Each row of the table is one of 20 films with (010) faces, with its density of states near the Fermi level and work function as obtained from WC calculations in SIESTA. The calculations start from structures that were relaxed earlier with PBE.

```json
[
  {"crystal": "ZrHf2CN2(010)", "crystal structure": "Imm2", "film": "9.2 Å", "DOS within 0.2 eV of the Fermi level (states/eV per atom)": 0.23, "work function (eV)": 2.41},
  {"crystal": "Zr2HfCN2(010)", "crystal structure": "Immm", "film": "6.9 Å", "DOS within 0.2 eV of the Fermi level (states/eV per atom)": 0.23, "work function (eV)": 2.53},
  {"crystal": "TiCrO4(010)", "crystal structure": "Cmmm", "film": "13.0 Å", "DOS within 0.2 eV of the Fermi level (states/eV per atom)": 0.29, "work function (eV)": 6.03},
  {"crystal": "GaAlSb2(010)", "crystal structure": "Cm", "film": "8.4 Å", "DOS within 0.2 eV of the Fermi level (states/eV per atom)": 0.35, "work function (eV)": 4.44},
  {"crystal": "VWO4(010)", "crystal structure": "Cmmm", "film": "13.7 Å", "DOS within 0.2 eV of the Fermi level (states/eV per atom)": 0.49, "work function (eV)": 5.14},
  {"crystal": "PdPtGe2(010)", "crystal structure": "Pmc2_1", "film": "12.5 Å", "DOS within 0.2 eV of the Fermi level (states/eV per atom)": 0.50, "work function (eV)": 4.71},
  {"crystal": "TaNbWC3(010)", "crystal structure": "Imm2", "film": "4.4 Å", "DOS within 0.2 eV of the Fermi level (states/eV per atom)": 0.50, "work function (eV)": 3.54},
  {"crystal": "Ni2SiGe(010)", "crystal structure": "P2_1/m", "film": "5.1 Å", "DOS within 0.2 eV of the Fermi level (states/eV per atom)": 0.54, "work function (eV)": 4.42},
  {"crystal": "Ta2Nb3N5(010)", "crystal structure": "Amm2", "film": "7.4 Å", "DOS within 0.2 eV of the Fermi level (states/eV per atom)": 0.55, "work function (eV)": 4.20},
  {"crystal": "HfTiSi2(010)", "crystal structure": "P2_1/m", "film": "7.4 Å", "DOS within 0.2 eV of the Fermi level (states/eV per atom)": 0.60, "work function (eV)": 3.58},
  {"crystal": "CoAgSn2(010)", "crystal structure": "Pmn2_1", "film": "20.7 Å", "DOS within 0.2 eV of the Fermi level (states/eV per atom)": 0.61, "work function (eV)": 4.39},
  {"crystal": "TiSi(010)", "crystal structure": "Cmmm", "film": "12.6 Å", "DOS within 0.2 eV of the Fermi level (states/eV per atom)": 0.68, "work function (eV)": 3.42},
  {"crystal": "Ti3CoPd2Ge3(010)", "crystal structure": "Amm2", "film": "17.2 Å", "DOS within 0.2 eV of the Fermi level (states/eV per atom)": 0.75, "work function (eV)": 3.71},
  {"crystal": "NbWMo2(010)", "crystal structure": "Cmm2", "film": "9.1 Å", "DOS within 0.2 eV of the Fermi level (states/eV per atom)": 0.81, "work function (eV)": 4.33},
  {"crystal": "LaSi(010)", "crystal structure": "Pnma", "film": "10.0 Å", "DOS within 0.2 eV of the Fermi level (states/eV per atom)": 0.82, "work function (eV)": 2.65},
  {"crystal": "Fe3Co2B5(010)", "crystal structure": "–", "film": "7 Å, Co at the surface", "DOS within 0.2 eV of the Fermi level (states/eV per atom)": 0.84, "work function (eV)": 5.10},
  {"crystal": "Fe3Pd(010)", "crystal structure": "Cmmm", "film": "4.2 Å", "DOS within 0.2 eV of the Fermi level (states/eV per atom)": 0.85, "work function (eV)": 4.68},
  {"crystal": "TiVCo2Si2(010)", "crystal structure": "P2_1/m", "film": "3.6 Å", "DOS within 0.2 eV of the Fermi level (states/eV per atom)": 0.91, "work function (eV)": 4.46},
  {"crystal": "VWSi2Ge2(010)", "crystal structure": "Cmmm", "film": "4.0 Å", "DOS within 0.2 eV of the Fermi level (states/eV per atom)": 1.24, "work function (eV)": 4.43},
  {"crystal": "FeCo2Pt3(010)", "crystal structure": "C2/m", "film": "5.7 Å", "DOS within 0.2 eV of the Fermi level (states/eV per atom)": 1.36, "work function (eV)": 4.90}
]
```

Knowing the work function of a crystal in this set says little about its density of states near the Fermi level. Among the crystals, 3 contain iron. Their mean density of states near the Fermi level is 1.02 states/eV per atom, compared with 0.59 states/eV per atom for the remaining ones.